# Crystals that contain aluminium and their calculated mean nearest-neighbour distance and density

The table below gives the mean nearest-neighbour distance and density of 11 crystals that contain aluminium, as calculated with PBEsol in the unnamed code. The mean atomic mass is not a result of the calculations. It follows directly from the chemical formula.

| crystal | structure | mean atomic mass (u) | mean nearest-neighbour distance (Å) | density (g/cm³) |
|---|---|---|---|---|
| Al6GaP7 | R3m | 32.0 | 2.3660 | 2.6 |
| Al3GaIn2N6 | Cm | 38.7 | 1.9392 | 5.3 |
| Al3InAs3P | Pm | 56.4 | 2.4365 | 4.0 |
| AlGa2InAs4 | Cm | 72.6 | 2.4724 | 5.0 |
| Al7Si | P4/mmm | 27.1 | 2.7993 | 2.8 |
| AlIn3 | Cu3Au type | 92.9 | 3.2178 | 6.5 |
| AlBSbAs | Cm | 58.6 | 2.2497 | 4.7 |
| Ti2Al3C4 | P6_3/mmc | 25.0 | 2.0345 | 3.9 |
| Al2InAs3 | I-4m2 | 65.6 | 2.4901 | 4.4 |
| Ti3Al | P6_3/mmc | 42.6 | 2.7971 | 4.4 |
| AlGaBiN | Pmm2 | 79.9 | 2.1612 | 6.8 |

The density ranges from 2.6 g/cm³ for Al6GaP7 to 6.8 g/cm³ for AlGaBiN. Taken as a whole, the table shows a higher mean atomic mass for crystals whose density is higher. An exception is found in Al3GaIn2N6 and Al2InAs3. The density of Al3GaIn2N6 is higher (5.3 g/cm³ against 4.4 g/cm³), but its mean atomic mass, at 38.7 u, is lower than that of Al2InAs3, at 65.6 u. Although its atoms are heavier, Al2InAs3 is the less dense of the two, because they take up more room: 24.5 Å³ per atom against 12.1 Å³ for Al3GaIn2N6.